# Calculated net spin moment per atom and degree of spin polarisation near the Fermi level of crystals of space group R3m

The following table gives net spin moment per atom and degree of spin polarisation near the Fermi level for each of 10 crystals of space group R3m, as calculated at the PBE level in FLEUR.

| crystal | net moment per atom (μB) | degree of spin polarisation (%) |
|---|---|---|
| Mn2NiCuSb2 | 1.46 | 9.1 |
| HfTi2Cr2N5 | 0.42 | 19.6 |
| ZrTi2Cr2N5 | 0.43 | 20.9 |
| RuBiO3 | 0.17 | 41.8 |
| AlCoAg | 0.39 | 44.6 |
| CrTlS2 | 0.70 | 52.4 |
| CoCuAg2 | 0.42 | 57.9 |
| Co2Cu2Ag | 0.68 | 66.0 |
| Mn2FeCuSb2 | 1.17 | 97.2 |
| Mn2CoCuSb2 | 1.33 | 97.3 |

For these crystals, knowing the degree of spin polarisation near the Fermi level says little about the net spin moment per atom. Among these crystals, Mn2NiCuSb2 has the largest net spin moment per atom (1.46 μB), while RuBiO3 has the smallest (0.17 μB).